**A table of density and volume per atom for crystals of four elements**

The table below lists density and volume per atom for 12 crystals of four elements. All values were calculated with PET-MAD-S 1.6 in UPET 0.3.1.

\begin{tabular}{lrrr}
\hline
crystal & structure & density (g/cm³) & volume per atom (Å³) \\
\hline
Nb2RuWN3 & Imm2 & 10.71 & 11.360 \\
TaNbVN3 & P3m1 & 10.02 & 10.135 \\
LaPdRuSn2 & I-4m2 & 8.60 & 22.550 \\
NaHfCuN2 & P-4m2 & 6.27 & 15.531 \\
Zr2SiPbO8 & I-4m2 & 6.05 & 12.477 \\
AlGaBiAs & Pmm2 & 5.80 & 27.256 \\
GaAgSO & Pmm2 & 5.44 & 17.221 \\
Li4CuAgAs2 & R3m & 5.07 & 14.301 \\
RbLaAl2Ge2 & Pmm2 & 4.50 & 26.023 \\
Al4GeSb2Se & I-42m & 3.94 & 26.484 \\
KAs4BrO6 & P6/mmm & 3.93 & 18.103 \\
Na2InBr2Cl & P3m1 & 3.51 & 28.049 \\
\hline
\end{tabular}

- Crystals with a higher density tend to have a smaller volume per atom.
- The trend does not hold for LaPdRuSn2 and Li4CuAgAs2. Although LaPdRuSn2 has the higher density (8.60 g/cm³ versus 5.07 g/cm³), its volume per atom of 22.550 Å³ is larger than the 14.301 Å³ of Li4CuAgAs2.
- What makes LaPdRuSn2 denser than Li4CuAgAs2, even with more volume per atom, is the mean atomic mass of its atoms, 116.8 u compared with 43.6 u.
- The mean volume per atom comes to 26.588 Å³ across the 3 crystals that contain aluminium, and to 16.636 Å³ across the others.